### Mean nearest-neighbour distance, layer spacing, energy above the bulk and electron affinity calculated for sheets that contain tellurium

The following table gives the mean nearest-neighbour distance, layer spacing, energy above the bulk and electron affinity of 11 sheets that contain tellurium, as calculated in the unnamed code with PBE+D3(BJ).

<table>
<tr><th>crystal</th><th>form</th><th>mean nearest-neighbour distance (Å)</th><th>layer spacing (Å)</th><th>energy above the bulk (J/m²)</th><th>electron affinity (eV)</th></tr>
<tr><td>ZrHf2Te2S4</td><td>2 layers</td><td>2.6111</td><td>6.3155</td><td>0.40</td><td>5.11</td></tr>
<tr><td>As2Te3</td><td>3 layers</td><td>2.7432</td><td>7.0243</td><td>0.62</td><td>4.21</td></tr>
<tr><td>GaTeCl</td><td>3 layers</td><td>2.3529</td><td>7.1753</td><td>0.27</td><td>4.29</td></tr>
<tr><td>Ga3Te2Se</td><td>2 layers</td><td>2.5204</td><td>7.2707</td><td>0.34</td><td>3.72</td></tr>
<tr><td>ZrGeTe4</td><td>2 layers</td><td>2.7428</td><td>7.8577</td><td>0.56</td><td>4.16</td></tr>
<tr><td>CdMoTeO6</td><td>2 layers</td><td>1.8744</td><td>9.1087</td><td>0.53</td><td>4.90</td></tr>
<tr><td>Sb2TeSeS</td><td>3 layers</td><td>2.7918</td><td>9.5289</td><td>0.40</td><td>4.74</td></tr>
<tr><td>Bi2Sb2Te3Se3</td><td>2 layers</td><td>2.9009</td><td>9.7517</td><td>0.44</td><td>4.63</td></tr>
<tr><td>Bi4Te3S3</td><td>2 layers</td><td>2.8700</td><td>9.7565</td><td>0.38</td><td>4.78</td></tr>
<tr><td>Sb2Te3</td><td>3 layers</td><td>3.0293</td><td>10.0071</td><td>0.47</td><td>4.29</td></tr>
<tr><td>ScSbTe3</td><td>3 layers</td><td>2.9125</td><td>10.0728</td><td>0.42</td><td>4.85</td></tr>
</table>

In this table, the mean nearest-neighbour distance and the energy above the bulk show no clear relation to each other. Of the crystals in the table, As2Te3 has the highest energy above the bulk, at 0.62 J/m², and GaTeCl has the lowest, at 0.27 J/m².